We calculate the effective electron mass and minimum direct gap of 8 crystals that contain yttrium with LDA, using Quantum ESPRESSO, and collect the results in the table below. We relax the crystal structures with PBE before these calculations. The column for mean atomic mass comes from the formula alone.

```
crystal    structure  mean atomic mass (u)  electron mass (mₑ)  minimum direct gap (eV)
YScIn2N4        Fmmm                    52                 0.2                     1.26
YBi2ClO4      P4/mmm                    76                 0.3                     1.53
Y2Sc2InN5        R3m                    45                 0.3                     1.15
Y2ScInN4         R3m                    49                 0.4                     1.44
Y2ScInN4        C2/m                    49                 0.4                     1.36
YScInN3         P3m1                    48                 0.5                     1.96
La5YO9            R3                    62                 1.2                     3.91
YScSi2O7          C2                    27                 1.9                     4.69
```

- YScSi2O7 shows the largest effective electron mass in the table, at 1.9 mₑ, while YScIn2N4 has the smallest, at 0.2 mₑ.
- Crystals with a larger minimum direct gap mostly have a larger effective electron mass as well.
- Compare YBi2ClO4 with Y2ScInN4 (C2/m): YBi2ClO4 has the larger minimum direct gap, 1.53 eV against 1.36 eV, while its effective electron mass of 0.3 mₑ is smaller than the 0.4 mₑ of Y2ScInN4 (C2/m).